For this report I calculated the work function and energy above the bulk of 11 single layers, using r2SCAN+D3(BJ) in GPAW, and the results are gathered in the table below.

```
crystal    work function (eV)  energy above the bulk (J/m²)
AgF2                    7.196                          0.69
As2TeC2                 4.800                          0.54
TaTe2                   4.880                          0.51
NbSe2                   5.705                          0.47
ZrNbTe2S2               4.861                          0.43
HfTaTe4                 4.531                          0.41
Zr4Te5Se3               4.936                          0.35
InSbSe3                 5.527                          0.32
NbSbSe4                 5.387                          0.32
Hf3TiTe8                4.925                          0.32
YCI                     4.401                          0.25
```

Knowing the work function of a crystal in this table does not say much about its energy above the bulk. TaTe2 (work function 4.880 eV) and Hf3TiTe8 (work function 4.925 eV) are nearly identical in work function but not in energy above the bulk, which is 0.51 J/m² and 0.32 J/m² respectively.